Crystals of space group Amm2 that contain arsenic, formation energies

The numbers in this table are calculated, not measured: formation energies for 6 crystals of space group Amm2 that contain arsenic, from PBE+D3(BJ) runs in Quantum ESPRESSO 7.5. The mean atomic mass doesn't depend on the calculations at all. It follows from the formula.

```
crystal     mean atomic mass (u)  formation energy (eV/atom)
B6AsN5                     17.48                     -0.6040
AlB2As3                    45.56                      0.6103
In2B4As3P3                 49.21                      0.2214
Al3B3As4P2                 39.58                      0.4089
AlGa2B3As6                 54.03                      0.7181
AlB5As6                    44.21                      0.5168
```

Of all crystals in the table, AlGa2B3As6 has the highest formation energy (0.7181 eV/atom) and B6AsN5 the lowest formation energy (-0.6040 eV/atom). In most cases the crystal with the higher formation energy also has the higher mean atomic mass. Not every pair follows it. For AlB5As6 the formation energy is 0.5168 eV/atom and for In2B4As3P3 it is 0.2214 eV/atom, but the mean atomic mass of AlB5As6 (44.21 u) is lower than that of In2B4As3P3 (49.21 u).